## Table of formation energy, density and volume per atom for crystals of three elements

The table lists the formation energy, density and volume per atom of 10 crystals of three elements, which we calculate with r2SCAN in the unnamed code. Unlike the other columns, the mean atomic mass follows directly from the formula.

| crystal | structure | formation energy (eV/atom) | mean atomic mass (u) | density (g/cm³) | volume per atom (Å³) |
|---|---|---|---|---|---|
| GaBiO3 | I4/mcm | -1.57 | 65.34 | 9.426 | 11.51 |
| HfTaSi2 | P2_1/m | -0.64 | 103.90 | 10.817 | 15.95 |
| Zn3HgTe4 | P-43m | -0.46 | 113.39 | 6.239 | 30.18 |
| Hf4WSi5 | R-3m | -0.37 | 103.82 | 9.413 | 18.31 |
| CsCd4As3 | R-3m | -0.36 | 100.91 | 5.913 | 28.34 |
| Ni2PdSn | Heusler | -0.18 | 85.63 | 10.346 | 13.74 |
| Pb2Se3S | R-3m | -0.11 | 113.90 | 6.539 | 28.92 |
| Ge3Sn3As8 | R3 | 0.13 | 83.81 | 5.477 | 25.41 |
| Si4PbC5 | P3m1 | 0.17 | 37.96 | 5.367 | 11.74 |
| InGeB | P6_3/mmc | 0.44 | 66.09 | 5.782 | 18.98 |

Si4PbC5 gives the lowest density we find in this table, 5.367 g/cm³, while HfTaSi2 gives the highest density, 10.817 g/cm³. Crystals with a higher formation energy mostly have a lower density. Ni2PdSn and Zn3HgTe4 go against this tendency: Ni2PdSn has the higher formation energy (-0.18 eV/atom against -0.46 eV/atom), yet its density is higher, 10.346 g/cm³ against 6.239 g/cm³. The tendency fails for Pb2Se3S and CsCd4As3 too. Here Pb2Se3S reaches the higher formation energy (-0.11 eV/atom against -0.36 eV/atom), and yet the density of Pb2Se3S is higher than that of CsCd4As3, at 6.539 g/cm³ compared with 5.913 g/cm³.